The volume per atom and band gap listed here for 7 crystals that contain aluminium are calculated values. We obtained them with rSCAN in VASP. Unlike the other columns, the mean atomic mass does not come from the calculations but from the formula of each crystal.

| crystal | structure | mean atomic mass (u) | volume per atom (Å³) | band gap (eV) |
|---|---|---|---|---|
| AlN | zinc blende | 20 | 10.37 | 3.95 |
| Sc2AlGaO6 | R3 | 28 | 10.20 | 5.39 |
| Al2GaAsP2 | Imm2 | 43 | 21.17 | 1.77 |
| Al2Ru | Fddd | 52 | 13.74 | 0.19 |
| AlBSbAs | R3m | 59 | 21.24 | 0.00 |
| Al3In2As3P2 | R3m | 60 | 23.95 | 1.25 |
| AlGaSbAs | R3m | 73 | 26.14 | 0.00 |

Across the table, a larger volume per atom tends to go with a higher mean atomic mass. AlN and Sc2AlGaO6 go against this tendency. AlN has the larger volume per atom of the two (10.37 Å³ against 10.20 Å³), yet its mean atomic mass (20 u) is lower than that of Sc2AlGaO6 (28 u). The volume per atom ranges from 10.20 Å³ for Sc2AlGaO6 to 26.14 Å³ for AlGaSbAs. On average, the volume per atom is 23.12 Å³ for the 4 crystals that contain arsenic, and 11.44 Å³ for the rest.